A comparison of distance to the site's neighbours, change in volume per atom and density of states near the Fermi level across point defects in crystals that contain tantalum

The distance to the site's neighbours, change in volume per atom and density of states near the Fermi level shown below were computed for 15 point defects in crystals that contain tantalum using PBEsol in VASP 6.6.1.

| crystal | crystal structure | defect | mean distance to neighbours (Å) | change in volume (%) | DOS within 0.4 eV of the Fermi level (states/eV per atom) |
|---|---|---|---|---|---|
| Ta | bcc | 6.25% Zr | 2.894 | 1.35 | 1.317 |
| Ta2WMo2 | I4mm | 25% Pb | 2.873 | 3.14 | 0.766 |
| Ta2NbIr | Heusler | Ti-doped, cell of 32 atoms | 2.764 | -0.36 | 0.541 |
| TaHg3 | Cu3Au type | 16.7% Pb | 3.056 | 3.69 | 0.526 |
| Ta2Mo2CN3 | P3m1 | 25% Bi | 2.829 | 11.75 | 0.370 |
| TaNbN2 | P-6m2 | 25% F | 2.536 | 17.91 | 0.352 |
| TaMoCN | P3m1 | 12.5% B | 2.235 | 0.60 | 0.346 |
| Ta2NbC3 | I4/mmm | P-doped, cell of 30 atoms | 2.409 | 2.91 | 0.336 |
| Ta4CN | P-3m1 | B-doped, cell of 24 atoms | 2.204 | 0.69 | 0.330 |
| ZrHfTaN3 | P3m1 | 8.33% O | 2.321 | 0.16 | 0.327 |
| TaSiC2 | P3m1 | In-doped, cell of 36 atoms | 2.215 | 0.67 | 0.306 |
| Ta2NbN3 | P3 | 25% Sb | 2.353 | 7.35 | 0.296 |
| TaNbSe8 | P422 | 12.5% S | 2.498 | -2.18 | 0.266 |
| TaSiAs | P4/nmm | Ge-doped, cell of 24 atoms | 2.583 | 0.59 | 0.243 |
| TaSi3Ge2C2 | Cm | Sb-doped, cell of 24 atoms | 2.140 | 4.95 | 0.209 |

Crystals with a higher density of states near the Fermi level tend to have a larger distance to the site's neighbours as well. An example of an exception is provided by TaMoCN with 12.5% B and Ge-doped TaSiAs. The density of states near the Fermi level is higher for TaMoCN with 12.5% B (0.346 states/eV per atom) than for Ge-doped TaSiAs (0.243 states/eV per atom), but the distance to the site's neighbours is smaller for TaMoCN with 12.5% B, at 2.235 Å against 2.583 Å. The comparison of B-doped Ta4CN with TaNbSe8 with 12.5% S gives a further case of this kind. With a density of states near the Fermi level of 0.330 states/eV per atom, B-doped Ta4CN lies above TaNbSe8 with 12.5% S at 0.266 states/eV per atom, and still its distance to the site's neighbours (2.204 Å) is smaller than that of TaNbSe8 with 12.5% S (2.498 Å). Averaged over the 6 crystals that contain carbon, the distance to the site's neighbours is 2.339 Å, while the remaining crystals average 2.653 Å. The distance to the site's neighbours ranges from 2.140 Å for Sb-doped TaSi3Ge2C2 to 3.056 Å for TaHg3 with 16.7% Pb.